# Table of Poisson's ratio and elastic constant C12 for crystals of space group P6_3/mmc

The Poisson's ratio and elastic constant C12 below were calculated for 11 crystals of space group P6_3/mmc with PET-MAD-S 1.6, using UPET.

| crystal | Poisson's ratio | C12 (GPa) |
|---|---|---|
| Ta4SiC3 | 0.283 | 135.9 |
| Zr4SiC3 | 0.243 | 109.4 |
| Zr2RuN | 0.306 | 101.5 |
| TiAlMo2C2 | 0.257 | 95.0 |
| GaHgO2 | 0.369 | 94.4 |
| InCuO2 | 0.374 | 77.4 |
| LuAl3C3 | 0.144 | 67.5 |
| LaAl3C3 | 0.178 | 63.6 |
| NaSiPb | 0.373 | 48.1 |
| BaIn2P2 | 0.246 | 29.2 |
| BaAgBi | 0.229 | 27.6 |

In this table, elastic constant C12 and Poisson's ratio show no clear relation. Similar elastic constant C12 does not mean similar Poisson's ratio: TiAlMo2C2 and GaHgO2 have 95.0 GPa and 94.4 GPa, but 0.257 and 0.369. The elastic constant C12 ranges from 27.6 GPa for BaAgBi to 135.9 GPa for Ta4SiC3. Averaged over the 5 crystals that contain carbon, the elastic constant C12 is 94.3 GPa. For the others it is 63.0 GPa.